**Comparing effective electron mass and band gap across crystals of three elements**

The table below lists the effective electron mass and band gap of 8 crystals of three elements, and every value in it was calculated with PBE in the unnamed code. Band gaps calculated with PBE are usually smaller than the measured ones.

| crystal | electron mass (mₑ) | band gap (eV) |
|---|---|---|
| ZnCdTe2 (P-4m2) | 0.064 | 0.725 |
| W2TeO9 (Cm) | 0.554 | 1.418 |
| Ca2Sc2O5 (Ima2) | 0.607 | 3.654 |
| V2Ag4O7 (P-3m1) | 0.572 | 0.631 |
| Zn3CdO4 (P-43m) | 0.068 | 0.310 |
| GeSnC2 (P6_3mc) | 0.146 | 1.206 |
| Al7As6P (R3m) | 0.332 | 1.449 |
| LuVO4 (I4_1/amd) | 1.163 | 2.897 |

As a rule of thumb for this table, a larger effective electron mass mostly comes with a larger band gap, even if not every pair of crystals follows it. We should not expect the rule to hold for every pair. For V2Ag4O7 and GeSnC2, the effective electron mass values are 0.572 mₑ and 0.146 mₑ, so V2Ag4O7 has the larger one, but the band gap values are 0.631 eV and 1.206 eV, and the band gap of V2Ag4O7 is smaller. Reading down the column, we find that the band gap is largest for Ca2Sc2O5, at 3.654 eV, and smallest for Zn3CdO4, at 0.310 eV.